Survey of substitution energy and change in volume per atom in aluminium-doped crystals

This table collects the substitution energy and change in volume per atom of 13 aluminium-doped crystals. The values come from PBE calculations carried out in the unnamed plane-wave code.

| crystal | crystal structure | defect | substitution energy (eV) | change in volume (%) |
|---|---|---|---|---|
| MgZn2S3 | R3m | Al-doped, cell of 48 atoms | 0.94 | 0.9 |
| Ti9WGe6 | Amm2 | Al-doped, cell of 32 atoms | 0.94 | 0.3 |
| ZrTi3Si4 | Cmc2_1 | Al-doped, cell of 32 atoms | 0.83 | 0.8 |
| NbReSi | P-62m | Al-doped, cell of 27 atoms | 0.77 | 0.6 |
| WSiC2 | P3m1 | Al-doped, cell of 48 atoms | 0.09 | 0.7 |
| W3MoSi8 | Cmmm | Al-doped, cell of 36 atoms | 0.07 | 0.4 |
| SiGe4Sn3 | P-43m | Al-doped, cell of 32 atoms | 0.01 | -1.4 |
| NiSi | Pnma | Al-doped, cell of 32 atoms | -0.10 | 0.6 |
| Si2Ge2Sn | R3m | Al-doped, cell of 30 atoms | -0.11 | 0.1 |
| Ge3SnC4 | Pm | Al-doped, cell of 32 atoms | -0.90 | 0.1 |
| PtSi | Pnma | Al-doped, cell of 32 atoms | -0.94 | 0.2 |
| GaInAsN | I2_12_12_1 | Al-doped, cell of 32 atoms | -1.17 | -1.9 |
| Mg2SnO4 | Imma | Al-doped, cell of 28 atoms | -1.20 | -3.0 |

The substitution energy and the change in volume per atom broadly increase together across the table. The trend does not hold for Al-doped Ti9WGe6 against Al-doped WSiC2. Although Al-doped Ti9WGe6 has a higher substitution energy, 0.94 eV compared with 0.09 eV, its change in volume per atom of 0.3 % is smaller than the 0.7 % of Al-doped WSiC2. The same holds for Al-doped SiGe4Sn3 relative to Al-doped PtSi. At 0.01 eV, its substitution energy is higher than the -0.94 eV of Al-doped PtSi, yet its change in volume per atom, -1.4 %, is smaller than the 0.2 % of Al-doped PtSi. For the 4 entries that contain tin, the mean substitution energy comes to -0.55 eV. For the rest it is 0.16 eV. Only neutral defects are considered. The pure elements serve as the reservoir for exchanged atoms.